Using GPAW 26.7.0, the distance to the site's neighbours, maximum gap near the Fermi level and change in volume per atom of the 11 manganese-doped crystals collected in this table were computed with PBEsol.

| crystal | crystal structure | defect | mean distance to neighbours (Å) | max. gap near the Fermi level (eV) | change in volume (%) |
|---|---|---|---|---|---|
| YF3 | ReO3 type | Mn-doped, cell of 32 atoms | 2.000 | 1.7 | -3.48 |
| HfSiO4 | I4_1/amd | Mn-doped, cell of 36 atoms | 2.165 | 2.1 | -1.31 |
| NaGaS2 | I-42d | Mn-doped, cell of 32 atoms | 2.436 | 1.0 | -1.27 |
| CdS | Imm2 | Mn-doped, −1% biaxial strain in the (110) plane, cell of 32 atoms | 2.380 | 0.7 | -0.75 |
| SiS2 | I-42d | Mn-doped, cell of 24 atoms | 2.176 | 0.6 | -0.73 |
| LiH | R-3m | Mn-doped, −2.4% biaxial strain in the (111) plane, cell of 54 atoms | 1.711 | 2.0 | -0.63 |
| LiGa2AgTe4 | I-4 | Mn-doped, cell of 32 atoms | 2.646 | 0.7 | -0.11 |
| MoF3 | R-3c | Mn-doped, cell of 32 atoms | 2.093 | 1.2 | 0.39 |
| Al2CoO4 | spinel | Mn-doped, cell of 28 atoms | 1.990 | 0.8 | 0.95 |
| CrF3 | R-3c | Mn-doped, cell of 32 atoms | 1.969 | 0.8 | 1.03 |
| CsLi2Cl3 | Cmcm | Mn-doped, cell of 24 atoms | 2.520 | 1.5 | 2.44 |

Across the table, the change in volume per atom ranges from -3.48 % for Mn-doped YF3 to 2.44 % for Mn-doped CsLi2Cl3. Here the maximum gap near the Fermi level and the change in volume per atom appear to be largely unrelated.